Calculated values of minimum optical phonon frequency, lattice parameter a and formation energy are tabulated for 6 crystals of space group Pm-3m that contain silicon. The method is r2SCAN and the unnamed program.

| crystal | min. optical phonon at Γ (cm⁻¹) | a (Å) | formation energy (eV/atom) |
|---|---|---|---|
| TiPd3Si8 | -121.13 | 5.822 | -0.0833 |
| NiPd3Si8 | 74.98 | 5.679 | -0.1885 |
| NbSi3N4 | -382.59 | 4.312 | 0.2405 |
| Pd3PtSi8 | 62.19 | 5.770 | -0.2109 |
| Pd3RuSi8 | 100.81 | 5.708 | -0.2399 |
| CoPd3Si8 | 105.57 | 5.635 | -0.2300 |

The extremes of minimum optical phonon frequency are CoPd3Si8 with 105.57 cm⁻¹ and NbSi3N4 with -382.59 cm⁻¹. On the whole, the formation energy is lower where the minimum optical phonon frequency is higher. The tendency does not hold for NiPd3Si8 and Pd3PtSi8. Although NiPd3Si8 has the higher minimum optical phonon frequency of the two (74.98 cm⁻¹, 62.19 cm⁻¹), its formation energy of -0.1885 eV/atom is higher than the -0.2109 eV/atom of Pd3PtSi8.

Negative values in the phonon table are to be read as imaginary frequencies. Their presence shows that the structure, as given, is unstable.